Crystals that contain hafnium: density and volume per atom

Listed below are the density and volume per atom of 9 crystals that contain hafnium, as calculated in the unnamed code with PBEsol. Unlike the other columns, the mean atomic mass is not calculated but is determined by the formula alone.

```json
[
  {"crystal": "ZrHf3Pb8", "structure": "Cm", "density (g/cm³)": 12.9, "mean atomic mass (u)": 190.36, "volume per atom (Å³)": 24.490},
  {"crystal": "ZrHfTaN3", "structure": "I4mm", "density (g/cm³)": 12.2, "mean atomic mass (u)": 82.11, "volume per atom (Å³)": 11.200},
  {"crystal": "Hf2NbN", "structure": "Cmmm", "density (g/cm³)": 12.0, "mean atomic mass (u)": 115.97, "volume per atom (Å³)": 16.034},
  {"crystal": "Ca4ZrHf3S12", "structure": "Pm", "density (g/cm³)": 4.7, "mean atomic mass (u)": 58.59, "volume per atom (Å³)": 20.803},
  {"crystal": "LaHfNO2", "structure": "I2_12_12_1", "density (g/cm³)": 8.8, "mean atomic mass (u)": 72.68, "volume per atom (Å³)": 13.680},
  {"crystal": "Hf2TaNbSi4", "structure": "Pmmm", "density (g/cm³)": 9.5, "mean atomic mass (u)": 92.90, "volume per atom (Å³)": 16.172},
  {"crystal": "HfVS4", "structure": "P2_1/m", "density (g/cm³)": 5.7, "mean atomic mass (u)": 59.61, "volume per atom (Å³)": 17.442},
  {"crystal": "ZrHfPb4", "structure": "P-1", "density (g/cm³)": 12.4, "mean atomic mass (u)": 183.09, "volume per atom (Å³)": 24.540},
  {"crystal": "Li4HfCO6", "structure": "C2", "density (g/cm³)": 4.1, "mean atomic mass (u)": 26.19, "volume per atom (Å³)": 10.704}
]
```

The density ranges from 4.1 g/cm³ for Li4HfCO6 to 12.9 g/cm³ for ZrHf3Pb8. As a general tendency, rather than a rule, the crystals with a higher density are also those with a higher mean atomic mass. The tendency does not hold for ZrHfTaN3 and Hf2NbN. The density is 12.2 g/cm³ for ZrHfTaN3 and 12.0 g/cm³ for Hf2NbN, but the mean atomic mass of ZrHfTaN3, 82.11 u, is lower than the 115.97 u of Hf2NbN. Although the density of ZrHfTaN3 (12.2 g/cm³) is close to that of ZrHfPb4 (12.4 g/cm³), the two differ markedly in mean atomic mass, with 82.11 u and 183.09 u.